### Crystals of space group P4/mmm that contain rhodium: formation energy, mean nearest-neighbour distance and maximum zone-centre phonon frequency without LO shift

The table below lists the formation energy, mean nearest-neighbour distance and maximum zone-centre phonon frequency without LO shift of 7 crystals of space group P4/mmm that contain rhodium, all calculated at the r2SCAN level with VASP.

| crystal | formation energy (eV/atom) | mean nearest-neighbour distance (Å) | max. phonon at Γ, no LO shift (cm⁻¹) |
|---|---|---|---|
| RhW | -0.146 | 2.73 | 180.9 |
| In2Rh | -0.415 | 2.75 | 209.7 |
| TaRh | -0.494 | 2.79 | 198.7 |
| Al2CoRh | -0.869 | 2.50 | 433.5 |
| Al2NiRh | -0.908 | 2.52 | 411.1 |
| Al2PtRh | -1.077 | 2.61 | 391.5 |
| Al2RhIr | -1.123 | 2.59 | 431.2 |

At 433.5 cm⁻¹, the maximum zone-centre phonon frequency without LO shift of Al2CoRh is the highest in the table, whereas that of RhW, at 180.9 cm⁻¹, is the lowest. There is a general tendency for the mean nearest-neighbour distance to be smaller in those crystals whose maximum zone-centre phonon frequency without LO shift is higher. Compare In2Rh with RhW: the maximum zone-centre phonon frequency without LO shift is higher for In2Rh (209.7 cm⁻¹, against 180.9 cm⁻¹), whereas the mean nearest-neighbour distance is larger (2.75 Å, against 2.73 Å). Those crystals that contain aluminium, 4 in number, average 416.8 cm⁻¹ in maximum zone-centre phonon frequency without LO shift, whereas the rest average 196.4 cm⁻¹.